The table lists the interlayer binding energy and density of states near the Fermi level of 10 sheets that contain sulfur, calculated with PBE+D3(BJ) in GPAW 26.7.0.

```
crystal                         form  binding energy of the two layers (J/m²)  DOS within 0.2 eV of the Fermi level (states/eV per atom)
Ta2SiS2           parallel, S over S                                    0.390                                                        0.3
Al2CuS4          parallel, S over Cu                                    0.780                                                        0.3
TaTeS         turned 180°, S over Te                                    0.428                                                        0.8
HfTeS             parallel, S over S                                    0.413                                                        0.2
ZnAl2S4        turned 180°, S over S                                    0.488                                                        0.1
TaS2     parallel, S over a deeper S                                    0.559                                                        0.5
NbSeS           parallel, Se over Nb                                    0.542                                                        0.9
TiSeS            parallel, S over Ti                                    0.439                                                        0.2
NbSO           turned 180°, O over S                                    0.340                                                        1.2
VS2        parallel, S over a hollow                                    0.554                                                        0.4
```

Across the table, the interlayer binding energy ranged from 0.340 J/m² for NbSO to 0.780 J/m² for Al2CuS4. The density of states near the Fermi level and the interlayer binding energy showed no evident connection across these crystals.